# Young's modulus, Debye temperature and formation energy of crystals of space group P3m1 that contain nitrogen

For 10 crystals of space group P3m1 that contain nitrogen we computed the Young's modulus, Debye temperature and formation energy with SevenNet-l3i5 in SevenNet, and the results are collected in the table.

```
crystal    Young's modulus (GPa)  elastic Debye temperature (K)  formation energy (eV/atom)
YGaN2                      86.92                         336.84                      -0.826
NbMoN                     158.42                         368.80                      -0.455
YScGaN3                   197.52                         529.24                      -1.179
ZnSiN2                    208.50                         622.20                      -0.505
HfTiTaN3                  230.66                         411.37                      -1.483
CrW7N8                    314.53                         443.10                      -0.301
HfTi4NbN6                 316.28                         619.81                      -1.622
Ta2VCN2                   358.75                         514.53                      -0.761
TiV4CN4                   401.08                         817.61                      -1.073
Ta2NbCN2                  411.02                         535.89                      -0.792
```

Knowing the Debye temperature of a crystal in this table tells you little about its formation energy. Among these crystals, HfTi4NbN6 has the lowest formation energy, -1.622 eV/atom, while CrW7N8 has the highest formation energy, -0.301 eV/atom.

For ZnSiN2 the Debye temperature is 622.20 K, for HfTi4NbN6 it is 619.81 K, almost the same. Their formation energy, on the other hand, is -0.505 eV/atom and -1.622 eV/atom. Averaged over the 3 crystals that contain titanium, the formation energy is -1.393 eV/atom. For the remaining crystals the average is -0.688 eV/atom.